Distance to the site's neighbours, change in volume per atom and substitution energy across lead-doped crystals that contain oxygen, computed values

For 8 lead-doped crystals that contain oxygen we computed the distance to the site's neighbours, change in volume per atom and substitution energy with PET-OMat-S in UPET, and the results are collected in the table.

```
crystal    crystal structure                      defect  mean distance to neighbours (Å)  change in volume (%)  substitution energy (eV)
Ag2O3                   Fdd2  Pb-doped, cell of 30 atoms                             2.22                 1.699                      −2.5
GaAgO2                Pna2_1  Pb-doped, cell of 32 atoms                             2.22                 3.269                       2.9
Sc2GaInO6                 R3  Pb-doped, cell of 40 atoms                             2.29                 3.053                       3.1
In2CdO4               spinel  Pb-doped, cell of 28 atoms                             2.30                 1.957                       2.1
ScAlO3                   R32  Pb-doped, cell of 40 atoms                             2.32                 3.896                       6.5
AlGaIn2O6              P-6m2  Pb-doped, cell of 30 atoms                             2.36                 2.115                       2.4
Li2O            antifluorite  Pb-doped, cell of 24 atoms                             2.37                18.265                       6.5
Li2ZrO3                 C2/c  Pb-doped, cell of 36 atoms                             2.52                 8.060                       5.2
```

A higher substitution energy is usually found in the crystals with a larger change in volume per atom, although not in every case. The tendency does not hold for Pb-doped GaAgO2 and Pb-doped Sc2GaInO6. The change in volume per atom of Pb-doped GaAgO2 is larger, 3.269 % compared with 3.053 %, but its substitution energy, 2.9 eV, is lower than that of Pb-doped Sc2GaInO6, 3.1 eV. All defects here carry no charge. Their energies are given for atoms exchanged with the pure elements.